For 8 crystals that contain tantalum, the table gives density, volume per atom and formation energy as calculated with PBEsol in GPAW. Only the formula is needed for the mean atomic mass, so this column is not a calculated result.

```
crystal    structure  mean atomic mass (u)  density (g/cm³)  volume per atom (Å³)  formation energy (eV/atom)
Ba2LuTaO6     P4/mmm                    73             8.22                14.679                     −3.1283
TaBrO2        P4/mmm                    73             6.22                19.549                     −2.1339
TaSbO5          Pmma                    55             6.61                13.725                     −2.0576
Ta5WN6          Pmm2                    98            15.39                10.541                     −1.1660
TiTaZnSi        Fmmm                    81             9.02                14.828                     −0.3159
TaNbC2          Imm2                    74            10.93                11.313                     −0.2337
ZrTaC2           P-6                    74             9.38                13.114                     −0.0341
Ta3Re7          P3m1                   185            19.71                15.555                      0.1398
```

The formation energy is highest for Ta3Re7 (0.1398 eV/atom) and lowest for Ba2LuTaO6 (−3.1283 eV/atom). Crystals with a higher density mostly have a higher formation energy as well, though not without exceptions. Compare Ta5WN6 with ZrTaC2: Ta5WN6 has the higher density, 15.39 g/cm³ against 9.38 g/cm³, and still its formation energy (−1.1660 eV/atom) is lower than that of ZrTaC2 (−0.0341 eV/atom). On average, the formation energy is −2.4399 eV/atom for the 3 crystals that contain oxygen and −0.3220 eV/atom for the others.